# Table of calculated gap between filled and empty levels and substitution energy: hafnium-doped crystals

Using VASP 6.6.1 with PBEsol, we calculated the gap between filled and empty levels and substitution energy of 8 hafnium-doped crystals. The table summarizes the values.

```
crystal	crystal structure	defect	gap between filled and empty levels (eV)	substitution energy (eV)
LiPb2BiO6	R3	Hf-doped, cell of 30 atoms	1.006	-7.88
Ba2TiSnO6	Fm-3m	Hf-doped, cell of 40 atoms	2.781	-5.81
SrTiO3	I4/mcm	Hf-doped, cell of 40 atoms	2.121	-0.87
Zr3TiO8	I-42m	Hf-doped, cell of 48 atoms	3.385	-0.31
Ta2O5	Pbam	Hf-doped, cell of 28 atoms	0.000	0.57
ScAlGa2N4	Pm	Hf-doped, cell of 32 atoms	0.000	1.57
La2SeO2	P-3m1	Hf-doped, cell of 30 atoms	0.000	1.96
Lu2O3	P-3m1	Hf-doped, −1.5% biaxial strain in the (0001) plane, cell of 30 atoms	0.000	1.96
```

The 3 crystals that contain titanium have a mean gap between filled and empty levels of 2.762 eV. For the others, the mean is 0.201 eV. The substitution energy and the gap between filled and empty levels mostly move in opposite directions. A crystal with a higher substitution energy usually has a smaller gap between filled and empty levels. One exception: Hf-doped Zr3TiO8 has a higher substitution energy than Hf-doped LiPb2BiO6 (-0.31 eV against -7.88 eV), while the gap between filled and empty levels of Hf-doped Zr3TiO8 is larger (3.385 eV against 1.006 eV). The defects are neutral, and their energies are given for atoms exchanged with the pure elements.